The table lists the effective hole mass, mean nearest-neighbour distance, formation energy and minimum direct gap of 9 crystals that contain titanium, calculated with r2SCAN in VASP 6.6.1.

| crystal | structure | hole mass (mₑ) | mean nearest-neighbour distance (Å) | formation energy (eV/atom) | minimum direct gap (eV) |
|---|---|---|---|---|---|
| HfTiO4 | Pmmm | 2.1 | 2.00 | -3.58 | 2.284 |
| Mg2TiSiO6 | R3 | 1.6 | 1.85 | -3.12 | 3.962 |
| Ti2Sb2O7 | Fd-3m | 1.5 | 2.03 | -2.32 | 2.200 |
| SrTi2PbO6 | I4mm | 1.0 | 2.04 | -3.03 | 2.451 |
| Lu4Ti3O12 | R-3 | 1.0 | 1.99 | -3.63 | 3.126 |
| TiInAu | half-Heusler | 0.9 | 2.73 | -0.39 | 0.953 |
| TiPt2SnS8 | C2/m | 0.8 | 2.42 | -0.68 | 0.969 |
| ZrTiPb2O6 | R3m | 0.7 | 2.06 | -2.66 | 3.158 |
| ZrTiPb2O6 | Fm-3m | 0.5 | 2.15 | -2.64 | 2.917 |

Among these crystals, the minimum direct gap is largest for Mg2TiSiO6 (3.962 eV) and smallest for TiInAu (0.953 eV). The formation energy tends to fall as the minimum direct gap rises across the table. An exception appears when ZrTiPb2O6 (R3m) is compared with HfTiO4. With a minimum direct gap of 3.158 eV against 2.284 eV, ZrTiPb2O6 (R3m) has the larger minimum direct gap, while its formation energy (-2.66 eV/atom) is higher than that of HfTiO4 (-3.58 eV/atom). A similar exception appears for Mg2TiSiO6 relative to Lu4Ti3O12. Its minimum direct gap is larger (3.962 eV against 3.126 eV), while its formation energy is higher (-3.12 eV/atom against -3.63 eV/atom).